Crystals of two elements: density, bulk modulus and mean nearest-neighbour distance

The following table gives calculated values of density, bulk modulus and mean nearest-neighbour distance for 13 crystals of two elements. All calculations used PBEsol+D3(BJ) and were run in GPAW 26.7.0.

| crystal | structure | density (g/cm³) | bulk modulus (GPa) | mean nearest-neighbour distance (Å) |
|---|---|---|---|---|
| BaHg | CsCl type | 8.6 | 33.6 | 3.4844 |
| SrHg | CsCl type | 8.4 | 39.1 | 3.3377 |
| Al2Au | antifluorite | 7.9 | 124.6 | 2.5784 |
| ZnO | rock salt | 7.1 | 199.6 | 2.1184 |
| TeO2 | rutile | 6.3 | 166.1 | 2.1355 |
| ZnTe | zinc blende | 6.0 | 56.1 | 2.5919 |
| ZnO | zinc blende | 5.8 | 151.5 | 1.9591 |
| InAs | wurtzite | 5.8 | 61.8 | 2.6032 |
| Se3S | Im-3m | 5.7 | 92.9 | 2.7004 |
| ZnS | zinc blende | 4.3 | 84.5 | 2.2994 |
| AlAs | wurtzite | 3.8 | 76.9 | 2.4371 |
| Li2S | Pnma | 1.9 | 50.0 | 2.3851 |
| Li2S | antifluorite | 1.7 | 47.4 | 2.4205 |

At one end of the bulk modulus range stands ZnO (rock salt) with 199.6 GPa. At the other end stands BaHg with 33.6 GPa. The mean nearest-neighbour distance and the bulk modulus tend to run in opposite directions: where the mean nearest-neighbour distance is larger, the bulk modulus is usually lower. An exception: Se3S has a larger mean nearest-neighbour distance than Li2S (Pnma) (2.7004 Å and 2.3851 Å), but the bulk modulus of Se3S, 92.9 GPa, is higher than that of Li2S (Pnma), 50.0 GPa. The mean bulk modulus is 172.4 GPa over the 3 crystals that contain oxygen and 66.7 GPa over the rest. With mean nearest-neighbour distance values of 2.5784 Å and 2.5919 Å, Al2Au and ZnTe are almost equal in this respect. Their bulk moduli, 124.6 GPa and 56.1 GPa, differ clearly.